A comparison of crystals that contain manganese by density of states near the Fermi level, net spin moment per atom and degree of spin polarisation near the Fermi level

In the table I have put together the density of states near the Fermi level, net spin moment per atom and degree of spin polarisation near the Fermi level of 14 crystals that contain manganese. I calculated every value myself in SIESTA 5.4.2 at the AM05 level. Before these calculations, I had relaxed the crystal structures with PBEsol.

```
crystal      structure  DOS within 0.2 eV of the Fermi level (states/eV per atom)  net moment per atom (μB)  degree of spin polarisation (%)
MnPd2Pt2Ru3       Pmmm                                                       1.20                       0.2                            19.59
ZrMnGa2           Cmmm                                                       0.62                       0.6                             1.79
MnCoTe2           Pmma                                                       0.90                       0.6                             0.14
TaMnGa2           Cmmm                                                       0.57                       0.7                             8.10
MnCo2Ni4Ru        Pmm2                                                       1.41                       0.8                             6.25
ZrMnNi2           Amm2                                                       0.78                       0.9                             8.25
MnFePt6          Fm-3m                                                       0.88                       1.1                             3.05
MnCo3Pd2Pt2       Pmmm                                                       1.54                       1.1                            26.83
MnGaNiRh          Pmmm                                                       0.41                       1.1                             3.63
MnCo2Si        Heusler                                                       0.32                       1.2                            91.62
MnFeCo3Ni3        P4mm                                                       1.28                       1.3                             4.03
Mn2PI             R-3m                                                       0.76                       1.3                            32.84
MnFeCo3Pt3        P4mm                                                       1.14                       1.4                             4.62
MnFeCo3Pd3        P4mm                                                       1.01                       1.5                            34.02
```

As far as this table shows, the density of states near the Fermi level does not follow the net spin moment per atom in any obvious way. I also looked at the series MnFeCo3Ni3 1.28 states/eV per atom, MnFeCo3Pd3 1.01 states/eV per atom, MnFeCo3Pt3 1.14 states/eV per atom. Here a single element is replaced by the next one down its group, but the density of states near the Fermi level goes up at some steps and down at others.